**Calculated values: band gap, lattice parameter a and formation energy of crystals of space group P3m1 that contain sulfur**

The table lists the calculated band gap, lattice parameter a and formation energy of 15 crystals of space group P3m1 that contain sulfur, obtained with revPBE in SIESTA. The mean atomic mass follows from the formula and is not a calculated result.

| crystal | mean atomic mass (u) | band gap (eV) | a (Å) | formation energy (eV/atom) |
|---|---|---|---|---|
| MgZnS2 | 38.5 | 2.5 | 4.017 | -1.0529 |
| ZnS | 48.7 | 2.2 | 3.915 | -0.7298 |
| CdZnS2 | 60.5 | 1.5 | 4.078 | -0.6568 |
| Mg6TeS5 | 36.1 | 1.4 | 4.203 | -1.3066 |
| NaLiS2 | 23.5 | 1.2 | 4.358 | -0.8799 |
| ZnPbS2 | 84.2 | 1.1 | 4.050 | -0.4909 |
| Cd4Pb2TeS5 | 96.0 | 1.0 | 4.303 | -0.5495 |
| Na2Li2SeS3 | 29.4 | 0.9 | 4.406 | -0.8758 |
| ZnHgS2 | 82.5 | 0.6 | 4.099 | -0.4561 |
| Pb2SeS | 131.4 | 0.5 | 4.283 | -0.5866 |
| Zn2Cd4TeS5 | 72.4 | 0.4 | 4.192 | -0.6715 |
| Zn6TeS5 | 56.7 | 0.3 | 4.000 | -0.6859 |
| Cu6TeS5 | 55.8 | 0.0 | 3.713 | -0.0412 |
| Hg6TeS5 | 124.3 | 0.0 | 4.354 | -0.2736 |
| Cd3SiS | 79.5 | 0.0 | 3.702 | 0.0939 |

The crystals with a higher formation energy mostly have a smaller band gap. ZnPbS2 runs against this tendency: its formation energy is higher than that of Zn6TeS5 (-0.4909 eV/atom vs. -0.6859 eV/atom), but its band gap is larger (1.1 eV vs. 0.3 eV).

Not all of these crystals are necessarily accessible in practice. Some exist only on paper, and the calculations do not settle this.